## Band gaps for a set of crystals that contain lead

HSE06@PBE calculations in GPAW 26.7.0 give the band gaps of the 6 crystals that contain lead listed here. The structures were relaxed beforehand with PBE. Mean atomic masses are taken from the formulas, not from the calculations.

```
crystal             band gap (eV)  mean atomic mass (u)
BaZr2PbO6 (Amm2)             5.00                 62.30
Ca2ZrPbO6 (P4/mmm)           3.46                 47.46
TaPb2BiO6 (I4/m)             2.39                 90.03
CdPbS2 (P3m1)                1.87                 95.93
BaCdPbO4 (I4mm)              1.22                 74.42
Pb3Te2S (P-3m1)              0.94                151.48
```

In most cases, the crystals with the higher mean atomic mass have the smaller band gap. One exception is BaZr2PbO6. Its mean atomic mass is higher than that of Ca2ZrPbO6, 62.30 u against 47.46 u, but its band gap is larger, 5.00 eV against 3.46 eV.